Band gaps of crystals of space group Cmc2_1

For 15 crystals of space group Cmc2_1, the band gaps were calculated with PBE using GPAW 26.7.0, and the results are collected in the table below. The geometries come from an earlier relaxation with PBEsol. The mean atomic mass is not a result of the calculations. It follows directly from the chemical formula.

<table>
<tr><th>crystal</th><th>band gap (eV)</th><th>mean atomic mass (u)</th></tr>
<tr><td>In3SbAs2</td><td>0.0</td><td>103</td></tr>
<tr><td>LiSnSb</td><td>0.0</td><td>82</td></tr>
<tr><td>Li2FeSe3</td><td>0.0</td><td>51</td></tr>
<tr><td>TaVO4</td><td>0.4</td><td>49</td></tr>
<tr><td>K2Se3</td><td>0.7</td><td>63</td></tr>
<tr><td>Rb2Se3</td><td>0.7</td><td>82</td></tr>
<tr><td>Cd3TeSe2</td><td>0.7</td><td>104</td></tr>
<tr><td>Cs2Se3</td><td>0.7</td><td>101</td></tr>
<tr><td>Si2As2O</td><td>1.1</td><td>44</td></tr>
<tr><td>K2S3</td><td>1.3</td><td>35</td></tr>
<tr><td>AlGaInN3</td><td>1.5</td><td>42</td></tr>
<tr><td>Cs2VAgO4</td><td>2.8</td><td>61</td></tr>
<tr><td>La2Ti2O7</td><td>2.8</td><td>44</td></tr>
<tr><td>TaAlO4</td><td>3.3</td><td>45</td></tr>
<tr><td>Li2GeO3</td><td>3.8</td><td>22</td></tr>
</table>

As the band gap becomes larger, the mean atomic mass mostly becomes lower, with some exceptions. The trend does not hold everywhere. Compare Cd3TeSe2 and Li2FeSe3, with a band gap of 0.7 eV and 0.0 eV respectively. Although Cd3TeSe2 has the larger band gap, its mean atomic mass of 104 u is higher than the 51 u found for Li2FeSe3. TaAlO4 likewise does not follow the trend when set against K2S3. Its band gap is larger (3.3 eV versus 1.3 eV), whereas its mean atomic mass is higher (45 u versus 35 u). Averaged over the 6 crystals that contain oxygen, the band gap is 2.4 eV. The remaining crystals average 0.6 eV.